The 9 films that contain ruthenium in the following table were each treated with LDA in VASP 6.6.1, and the table shows the calculated surface energy, density of states near the Fermi level and mean nearest-neighbour distance.

| crystal | crystal structure | film | surface energy (J/m²) | DOS within 0.2 eV of the Fermi level (states/eV per atom) | mean nearest-neighbour distance (Å) |
|---|---|---|---|---|---|
| Al4CuRu(11-20) | R-3m | 8.1 Å | 1.6 | 0.47 | 2.44 |
| RuWN2(11-20) | P3m1 | 8.5 Å | 1.7 | 0.53 | 1.95 |
| AlRu(001) | P2_13 | 7.1 Å | 2.5 | 0.90 | 2.46 |
| Al6NiRu(11-20) | P-6m2 | 4.2 Å | 1.5 | 0.37 | 2.43 |
| FeCoRuSi(110) | F-43m | 6.0 Å | 2.5 | 1.06 | 2.40 |
| Ru5Si3(100) | Pbam | 13.0 Å | 2.9 | 0.85 | 2.38 |
| NbAlRu2(110) | Heusler | 4.3 Å | 2.8 | 0.82 | 2.50 |
| NiRu(100) | C2/m | 16.7 Å | 2.8 | 1.23 | 2.50 |
| VRuO4(010) | P2_1/c | 9.5 Å | 1.3 | 0.63 | 1.85 |

Crystals with a higher surface energy tend to have a higher density of states near the Fermi level as well, although the trend is not perfect. Al4CuRu(11-20) and VRuO4(010) go against this tendency. The surface energy is higher for Al4CuRu(11-20) (1.6 J/m²) than for VRuO4(010) (1.3 J/m²), whereas the density of states near the Fermi level of Al4CuRu(11-20), 0.47 states/eV per atom, is lower than that of VRuO4(010), 0.63 states/eV per atom. Ru5Si3(100) has the highest surface energy in the table, at 2.9 J/m², whereas the lowest surface energy belongs to VRuO4(010), at 1.3 J/m².